# Calculated elastic constant C12, mean nearest-neighbour distance and transverse speed of sound of crystals of space group P3m1

For 12 crystals of space group P3m1, the elastic constant C12, mean nearest-neighbour distance and transverse speed of sound were calculated with PET-MAD-S 1.6 using UPET, and the results are collected in the table below.

| crystal | C12 (GPa) | mean nearest-neighbour distance (Å) | transverse speed of sound (km/s) |
|---|---|---|---|
| NbVBC | 179 | 1.9676 | 5.169 |
| MgGeN2 | 90 | 1.8724 | 4.393 |
| ZrHfCN | 114 | 2.2676 | 3.759 |
| ZrTa5CN5 | 181 | 2.1963 | 3.616 |
| Ta3WC2 | 158 | 2.1659 | 2.858 |
| Al2InAs3 | 41 | 2.4817 | 2.766 |
| CdSiAs2 | 47 | 2.4066 | 2.167 |
| Al2CuAu | 76 | 2.5962 | 2.002 |
| ZnSiBi2 | 38 | 2.6883 | 1.660 |
| LuZnAgP2 | 72 | 2.5496 | 1.645 |
| Cu4BrCl3 | 52 | 2.3224 | 1.508 |
| Hg2TeS | 35 | 2.6601 | 1.330 |

The transverse speed of sound and the mean nearest-neighbour distance broadly move in opposite directions: crystals with a higher transverse speed of sound mostly show a smaller mean nearest-neighbour distance. Al2CuAu and Cu4BrCl3 go against this tendency. Al2CuAu has the higher transverse speed of sound (2.002 km/s against 1.508 km/s), yet its mean nearest-neighbour distance is larger (2.5962 Å against 2.3224 Å). In terms of mean nearest-neighbour distance, the extremes are ZnSiBi2 (2.6883 Å) and MgGeN2 (1.8724 Å).

Whether each of these crystals can be made is not something this type of calculation can establish, and some exist only on paper.